What follows is a table of 15 crystals of space group Pm, each given with its mean nearest-neighbour distance, effective hole mass and formation energy. None of these figures was measured: they come from calculations with r2SCAN, carried out in VASP 6.6.1. A calculation of this type cannot establish that a crystal can be made, and some of those considered here are so far known only from theory.

| crystal | mean nearest-neighbour distance (Å) | hole mass (mₑ) | formation energy (eV/atom) |
|---|---|---|---|
| AlInB2N4 | 1.61 | 0.64 | -0.75 |
| Al3Ga3In2N8 | 1.93 | 0.67 | -0.84 |
| Y3Al3Ga2N8 | 1.96 | 1.49 | -1.30 |
| AlGaInBP4 | 2.21 | 0.27 | -0.32 |
| Mg2BeCd2HgS6 | 2.36 | 0.54 | -1.00 |
| Al3InAs2P2 | 2.41 | 0.29 | -0.60 |
| Al7InSb3As2P3 | 2.45 | 0.25 | -0.44 |
| Al3GaInAs5 | 2.47 | 0.22 | -0.53 |
| Al2GaIn3As6 | 2.50 | 0.14 | -0.46 |
| Al3Ga2In5As10 | 2.51 | 0.14 | -0.45 |
| In8As5P3 | 2.59 | 0.08 | -0.38 |
| Cd4TeSe2S | 2.63 | 0.27 | -0.69 |
| Mg2Zn2Cd4Te5Se3 | 2.63 | 0.31 | -0.75 |
| AlGaInSb3 | 2.69 | 0.10 | -0.23 |
| Pb8Te3SeS4 | 3.06 | 0.15 | -0.59 |

The table points to an inverse tendency: the effective hole mass mostly declines as the formation energy grows. One departure from the rule concerns AlGaInBP4 and Al2GaIn3As6. Although AlGaInBP4 has the higher formation energy (-0.32 eV/atom, compared with -0.46 eV/atom), its effective hole mass of 0.27 mₑ is larger than the 0.14 mₑ of Al2GaIn3As6. Separating out the 3 crystals that contain nitrogen gives an average formation energy of -0.96 eV/atom for this group and -0.54 eV/atom for all others.